For 6 point defects in crystals that contain silicon, the maximum gap near the Fermi level and maximum atomic spin moment given below were calculated with PBEsol+D3(BJ) using VASP. Each crystal structure had been relaxed with PBE beforehand.

\begin{tabular}{lrrrr}
\hline
crystal & crystal structure & defect & max. gap near the Fermi level (eV) & max. spin moment of an atom (μB) \\
\hline
SiO2 & P4\_12\_12 & H interstitial, cell of 25 atoms & 3.289 & 0.36 \\
Si3N4 & P6\_3/m & C-doped, cell of 42 atoms & 2.703 & 0.35 \\
Si3GeO8 & P2/m & Bi-doped, cell of 48 atoms & 1.780 & 0.24 \\
Mg2SiGeN4 & Pc & N vacancy (site 4 of 4), cell of 31 atoms & 1.754 & 0.14 \\
Si5GeN8 & I-4 & N vacancy (next to 1 Ge and 2 Si), cell of 27 atoms & 1.227 & 0.16 \\
Si3GeSn2N8 & Pm & 12.5\% C & 0.684 & 0.37 \\
\hline
\end{tabular}

The maximum atomic spin moment and the maximum gap near the Fermi level vary here without a clear connection.